In the table that follows, each of 10 crystals that contain lead is listed with its Fermi velocity and density of states near the Fermi level, as calculated in VASP with r2SCAN.

```
crystal   structure  mean Fermi velocity (×10⁵ m/s)  DOS within 0.2 eV of the Fermi level (states/eV per atom)
GaGePbH        P3m1                            5.75                                                      0.160
PbS       CsCl type                            3.88                                                      0.215
SnPb         P4/mmm                           12.35                                                      0.571
Li2CdPb       P-6m2                            9.21                                                      0.434
IrPb      CsCl type                            3.73                                                      1.301
YPb3     Cu3Au type                            6.39                                                      0.558
Al2Pb     CdI2 type                           12.63                                                      0.451
InPbTe2      P4/mmm                            5.79                                                      0.378
NaPb      CsCl type                           13.26                                                      0.392
IrPb           R-3m                            5.71                                                      0.635
```

Of all the crystals in the table, NaPb has the highest Fermi velocity, 13.26 ×10⁵ m/s, and IrPb (CsCl type) the lowest, 3.73 ×10⁵ m/s. If we compare the Fermi velocity with the density of states near the Fermi level, no clear pattern emerges from these crystals.